Table of refractive index and Young's modulus for crystals that contain oxygen

Calculated with PBEsol in the unnamed code, the refractive index and Young's modulus of 17 crystals that contain oxygen are collected in the table below.

\begin{tabular}{lrr}
\hline
crystal & long-wavelength refractive index & Young's modulus (GPa) \\
\hline
LiRePb2O6 (Fm-3m) & 2.72 & 110.18 \\
LaAl2SbO6 (P4/mmm) & 2.59 & 316.59 \\
TiZn2GeO6 (R3) & 2.38 & 248.26 \\
BaSrZrTiO6 (F-43m) & 2.35 & 251.76 \\
Rb2KTaNb2O9 (P3m1) & 2.34 & 96.75 \\
LaNbO4 (C2/c) & 2.22 & 140.79 \\
ZrHf3O8 (P2/m) & 2.21 & 262.13 \\
ThZr2O6 (P-31m) & 2.18 & 182.20 \\
Lu2Hf2O7 (Fd-3m) & 2.17 & 248.69 \\
AlGaI6O18 (P3) & 2.12 & 55.25 \\
TaGaO4 (C2/m) & 2.07 & 178.47 \\
Ac4BrCl3O4 (I4mm) & 2.06 & 86.85 \\
NaLiNb2O6 (C2/c) & 1.99 & 69.53 \\
Sc2SiSnO7 (Cm) & 1.94 & 132.04 \\
SnO2 (I-42d) & 1.74 & 15.05 \\
BeSeO4 (I-4) & 1.67 & 61.31 \\
HfGeO4 (F-43m) & 1.52 & 51.75 \\
\hline
\end{tabular}

Of all entries, LaAl2SbO6 has the highest Young's modulus, at 316.59 GPa, and SnO2 the lowest, at 15.05 GPa. Crystals with a higher refractive index mostly have a higher Young's modulus as well. Compared with ZrHf3O8, LiRePb2O6 has the higher refractive index (2.72 against 2.21), yet its Young's modulus, at 110.18 GPa against 262.13 GPa, is lower.